### Results for sheets that contain oxygen: ionisation energy, electron affinity and band gap

The table covers 10 sheets that contain oxygen. Its columns give the ionisation energy, electron affinity and band gap. Every value comes from a calculation with HSE06@PBE in GPAW. The geometries were not relaxed in these runs. They had been relaxed with rev-vdW-DF2 before.

```
crystal	form	ionisation energy (eV)	electron affinity (eV)	band gap (eV)
SnPbO2	single layer	5.333	1.929	3.4
LiHO	2 layers	6.446	0.889	5.6
GeSnO2	single layer	6.235	3.675	2.6
MoO3	2 layers	9.559	6.302	3.3
SnSO4	2 layers	8.845	3.814	5.0
WBr2O2	2 layers	7.504	5.661	1.8
As3H5O10	2 layers	8.848	3.743	5.1
MoBr2O2	single layer	7.616	5.289	2.3
GeSiO3	2 layers	6.137	1.913	4.2
CdH2O2	3 layers	5.611	2.164	3.4
```

The ionisation energy tends to follow the electron affinity. It is mostly higher where the electron affinity is larger. Check WBr2O2 and As3H5O10 for yourself. WBr2O2 has the larger electron affinity (5.661 eV, against 3.743 eV for As3H5O10), yet its ionisation energy (7.504 eV) is lower than that of As3H5O10 (8.848 eV). The electron affinity is almost equal for GeSnO2 (3.675 eV) and As3H5O10 (3.743 eV). The ionisation energy is not: 6.235 eV for GeSnO2, 8.848 eV for As3H5O10.